For 16 point defects in crystals that contain tantalum, the table lists distance to the site's neighbours and change in volume per atom. These are calculated values, obtained with PBE in CP2K.

```
crystal,crystal structure,defect,mean distance to neighbours (Å),change in volume (%)
YTaO4,P2_1,"Hf-doped, cell of 24 atoms",2.1702,-2.1
Ta3Al5,P4/mmm,10% Si,2.8410,-0.8
Sr2TiTaO6,P4/mmm,"Na-doped, cell of 40 atoms",2.8580,-0.8
TaNb3As2P2,Pmm2,12.5% Si,2.5911,-0.2
TaNbSb2,P1,12.5% Ti,2.8005,-0.1
Zr2TaC,P6_3/mmc,12.5% O,2.3151,0.0
HfTaPd2Si4,Pm,"25% Pt, −1% biaxial strain in the (100) plane",2.6011,0.0
LaTa2AgO7,I-4m2,"Nb-doped, cell of 44 atoms",2.0263,0.1
TaTe4,Cccm,"Ti-doped, cell of 30 atoms",2.8956,0.2
TaNbN2,Pmm2,6.25% C,2.2275,0.3
Ta4NbN5,Amm2,10% O,2.2468,0.3
TiTaNb4N6,P3m1,5.56% C,2.2036,0.4
TaNb2N3,P-6m2,16.7% O,2.3115,0.7
Ta3AlC2,P6_3/mmc,16.7% Cd,3.0230,1.1
TaNbO5,Pm,"Zr-doped, cell of 28 atoms",2.1013,1.4
TaNbAl10,P312,10% Sn,2.9477,5.1
```

Of all the crystals here, Ta3AlC2 with 16.7% Cd has the largest distance to the site's neighbours (3.0230 Å) and Nb-doped LaTa2AgO7 the smallest (2.0263 Å). Comparing change in volume per atom with distance to the site's neighbours across these crystals, I find no recognisable pattern. Split the table into the 3 crystals that contain aluminium and the rest, and the mean distance to the site's neighbours is 2.9372 Å in the first group and 2.4114 Å in the second.